# A table of maximum zone-centre phonon frequency without LO shift, volume per atom and shear modulus for crystals of three elements

Calculations with PET-OMat-S in UPET 0.3.1 supply the maximum zone-centre phonon frequency without LO shift, volume per atom and shear modulus of 10 crystals of three elements, which the following table sets side by side. One column, the mean atomic mass, stands apart: the formula determines it, not the calculations.

```
crystal  structure  max. phonon at Γ, no LO shift (cm⁻¹)  mean atomic mass (u)  volume per atom (Å³)  shear modulus (GPa)
SiSnC8          Cm                               1118.79                  24.3                   8.3                  205
InFe3C       Pm-3m                                569.26                  58.9                  11.4                   95
GaInN2        P3m1                                620.91                  53.1                  13.9                   77
VPbO4         Cmmm                                681.56                  53.7                  12.4                   73
Sc3SnN       Pm-3m                                461.03                  53.5                  17.8                   67
VBrN          Cmmm                                706.32                  48.3                  15.2                   57
FeBiI       Pmn2_1                                205.32                 130.6                  24.6                   37
GeSn2C          Cm                                514.75                  80.5                  22.5                   35
In5AsP4        R3m                                313.60                  77.3                  27.1                   30
ZnSiS3         R3c                                386.33                  37.9                  17.3                   29
```

Crystals with a higher maximum zone-centre phonon frequency without LO shift mostly have a smaller volume per atom. With a maximum zone-centre phonon frequency without LO shift of 706.32 cm⁻¹, VBrN outranks InFe3C at 569.26 cm⁻¹. Its volume per atom, however, comes out larger: 15.2 Å³ for VBrN against 11.4 Å³ for InFe3C. The 3 crystals that contain carbon have a mean maximum zone-centre phonon frequency without LO shift of 734.27 cm⁻¹, while the others average 482.15 cm⁻¹.